## Crystals that contain aluminium compared by volume per atom and formation energy

We report here the volume per atom and formation energy of 10 crystals that contain aluminium. Each value comes from a PET-MAD-S 1.6 calculation run in UPET.

```
crystal            volume per atom (Å³)  formation energy (eV/atom)
TiAlCN (P3m1)                    11.051                     −1.0012
YSc2AlIn2N6 (C2)                 11.808                     −1.2094
AlCu (Imma)                      13.287                     −0.1086
Al7Cu (Cmmm)                     15.154                     −0.0286
AlGaInBP4 (Pm)                   19.129                     −0.3243
CsAlF4 (I-4m2)                   19.179                     −3.5519
Mg6Al3BS12 (Pm)                  20.010                     −1.4086
NaAlGe (P4/nmm)                  20.942                     −0.2555
AlIn2As3 (Imm2)                  26.413                     −0.4524
SrAl4PbTe8 (P422)                33.095                     −0.7919
```

The formation energy does not follow the volume per atom in any evident way for this set of crystals. The formation energy ranges from −3.5519 eV/atom for CsAlF4 to −0.0286 eV/atom for Al7Cu.

Calculations of this kind do not show whether all of these crystals can be made, and some of them exist only on paper.